Calculations with PW91 in SIESTA 5.4.2 provided the band gap and density of the 13 crystals that contain oxygen in the table. Values of the mean atomic mass were obtained from the formula, not from the calculations.

| crystal | structure | band gap (eV) | density (g/cm³) | mean atomic mass (u) |
|---|---|---|---|---|
| Mg2Zn2GeO5 | R3m | 0.8 | 4.2 | 33.2 |
| TaSbO5 | I4mm | 1.2 | 4.7 | 54.7 |
| LiTaO3 | Cmcm | 3.6 | 5.4 | 47.2 |
| Sr2TiSnO6 | Pmm2 | 2.0 | 5.5 | 43.8 |
| Sr3ZrSn2O9 | Cmmm | 1.9 | 5.7 | 49.0 |
| Ba2TiSiO6 | Fm-3m | 2.2 | 6.1 | 44.7 |
| Y2NbBiO7 | Imma | 2.0 | 6.3 | 53.8 |
| ZnCdO2 | P4/mmm | 0.0 | 7.2 | 52.4 |
| TaInAg2O5 | P4mm | 0.0 | 7.3 | 65.7 |
| HfGeO4 | P-4m2 | 0.7 | 8.0 | 52.5 |
| Ba2HfPbO6 | Fm-3m | 1.6 | 8.0 | 75.6 |
| Ta3O7F | Cmmm | 2.1 | 8.3 | 61.3 |
| Lu2O3 | C2/m | 3.9 | 10.0 | 79.6 |

The highest density in the table is found for Lu2O3, with 10.0 g/cm³. The lowest density is that of Mg2Zn2GeO5, with 4.2 g/cm³. With some exceptions, the crystals with a higher mean atomic mass are also those with a higher density. Compared with Ba2TiSiO6, TaSbO5 has a higher mean atomic mass (54.7 u against 44.7 u) and nevertheless a lower density (4.7 g/cm³ against 6.1 g/cm³). Since density is mean atomic mass over volume per atom, TaSbO5 is less dense than Ba2TiSiO6 despite its heavier atoms: they take up more room (19.1 Å³ against 12.1 Å³).